## Crystals of space group P4/mmm that contain lanthanum: density of states near the Fermi level, lattice parameter a and formation energy

Listed below are 7 crystals of space group P4/mmm that contain lanthanum with their density of states near the Fermi level, lattice parameter a and formation energy, all calculated in VASP with r2SCAN.

| crystal | DOS within 0.2 eV of the Fermi level (states/eV per atom) | a (Å) | formation energy (eV/atom) |
|---|---|---|---|
| NaLaRu2O6 | 0.193 | 3.9135 | -1.947 |
| KLaRu2O6 | 0.201 | 3.9396 | -1.992 |
| LiLaRu2O6 | 0.628 | 3.9558 | -1.853 |
| LaTiTeO2 | 0.427 | 4.1790 | -2.061 |
| La2SnPbO6 | 0.638 | 4.2510 | -2.071 |
| LaGa5Co | 0.324 | 4.3022 | -0.405 |
| Li3La | 1.469 | 4.5291 | 0.277 |

Li3La has the highest density of states near the Fermi level in the table (1.469 states/eV per atom). The lowest belongs to NaLaRu2O6 (0.193 states/eV per atom). Where the lattice parameter a is larger, the density of states near the Fermi level is usually higher as well. Compared with LiLaRu2O6, LaGa5Co has the larger lattice parameter a (4.3022 Å against 3.9558 Å) and still the lower density of states near the Fermi level (0.324 states/eV per atom against 0.628 states/eV per atom).

Whether each of these crystals can be made is not settled by such calculations. Some of them exist only on paper.